Calculated maximum zone-centre phonon frequency without LO shift and minimum optical phonon frequency of crystals of space group F-43m

Each of the 11 crystals of space group F-43m in the table was calculated with SevenNet-l3i5 in SevenNet 0.13.0, and the columns give the resulting maximum zone-centre phonon frequency without LO shift and minimum optical phonon frequency.

```json
[
  {"crystal": "KCaZrTaO6", "max. phonon at Γ, no LO shift (cm⁻¹)": 879, "min. optical phonon at Γ (cm⁻¹)": -164.3},
  {"crystal": "SrLiZrNbO6", "max. phonon at Γ, no LO shift (cm⁻¹)": 875, "min. optical phonon at Γ (cm⁻¹)": -206.2},
  {"crystal": "BaZrNbSnO6", "max. phonon at Γ, no LO shift (cm⁻¹)": 745, "min. optical phonon at Γ (cm⁻¹)": -62.6},
  {"crystal": "Li5Ta4O8", "max. phonon at Γ, no LO shift (cm⁻¹)": 704, "min. optical phonon at Γ (cm⁻¹)": -44.9},
  {"crystal": "CdFe5O8", "max. phonon at Γ, no LO shift (cm⁻¹)": 638, "min. optical phonon at Γ (cm⁻¹)": 105.4},
  {"crystal": "CsSrNbWO6", "max. phonon at Γ, no LO shift (cm⁻¹)": 594, "min. optical phonon at Γ (cm⁻¹)": 36.7},
  {"crystal": "Li2GaPt", "max. phonon at Γ, no LO shift (cm⁻¹)": 405, "min. optical phonon at Γ (cm⁻¹)": 123.7},
  {"crystal": "NbMnGaCo", "max. phonon at Γ, no LO shift (cm⁻¹)": 224, "min. optical phonon at Γ (cm⁻¹)": 40.6},
  {"crystal": "NbMnInCo", "max. phonon at Γ, no LO shift (cm⁻¹)": 220, "min. optical phonon at Γ (cm⁻¹)": 129.1},
  {"crystal": "NbMnTlCo", "max. phonon at Γ, no LO shift (cm⁻¹)": 188, "min. optical phonon at Γ (cm⁻¹)": 58.9},
  {"crystal": "GaNiCuAu", "max. phonon at Γ, no LO shift (cm⁻¹)": 162, "min. optical phonon at Γ (cm⁻¹)": 113.0}
]
```

Of all entries, NbMnInCo has the highest minimum optical phonon frequency, 129.1 cm⁻¹, and SrLiZrNbO6 the lowest, -206.2 cm⁻¹. As a tendency, minimum optical phonon frequency and maximum zone-centre phonon frequency without LO shift move in opposite directions across these crystals. Li2GaPt has a higher minimum optical phonon frequency than NbMnTlCo (123.7 cm⁻¹ against 58.9 cm⁻¹), yet its maximum zone-centre phonon frequency without LO shift is higher: 405 cm⁻¹ against 188 cm⁻¹. Down one group, with everything else unchanged, the minimum optical phonon frequency changes direction along the way: NbMnGaCo 40.6 cm⁻¹, NbMnInCo 129.1 cm⁻¹, NbMnTlCo 58.9 cm⁻¹.

The phonon frequencies below follow the usual convention: imaginary values are written with a negative sign. Where one appears, the structure is not stable in this form. These calculations do not show whether all of these crystals can be made, and some exist only on paper.